# Results for films that contain zirconium: band gap, ionisation energy and surface energy

The table lists the band gap, ionisation energy and surface energy of 9 films that contain zirconium, calculated with PBEsol in GPAW.

| crystal | crystal structure | film | band gap (eV) | ionisation energy (eV) | surface energy (J/m²) |
|---|---|---|---|---|---|
| ZrHfSe4(100) | I-4m2 | 7.9 Å | 0.4 | 5.4 | 0.40 |
| ZrSnS4(110) | Imma | 7.7 Å | 0.9 | 6.2 | 0.42 |
| ZrO2(010) | Pnma | 4.0 Å | 4.7 | 7.4 | 0.55 |
| ZrSiO4(100) | I-4m2 | 5.6 Å | 3.2 | 5.9 | 0.77 |
| BaLa2ZrO6(001) | P2_1/c | 9.0 Å | 2.6 | 4.3 | 0.79 |
| ZrTiO4(100) | C2/m | 12.2 Å | 3.4 | 7.2 | 0.91 |
| ZrCu2WO6(11-20) | R-3 | 7.8 Å | 1.0 | 5.6 | 1.02 |
| ZrSiC2(11-20) | P6_3mc | 8.2 Å | 0.9 | 3.7 | 1.24 |
| Zr4HfO10(100) | I4/m | 8.0 Å | 0.8 | 4.1 | 2.48 |

- The band gap ranges from 0.4 eV for ZrHfSe4(100) to 4.7 eV for ZrO2(010).
- The band gap mostly increases along with the ionisation energy, with some exceptions.
- The tendency does not hold for ZrHfSe4(100) and ZrSiC2(11-20). Although ZrHfSe4(100) has a higher ionisation energy (5.4 eV against 3.7 eV), its band gap is smaller (0.4 eV against 0.9 eV).
- ZrSnS4(110) and BaLa2ZrO6(001) also run against the tendency. The ionisation energy of ZrSnS4(110) is higher, at 6.2 eV compared with 4.3 eV, but its band gap, 0.9 eV, is smaller than that of BaLa2ZrO6(001) (2.6 eV).
- Crystals that contain oxygen, 6 in total, average 2.6 eV in band gap, compared with 0.7 eV for the remaining ones.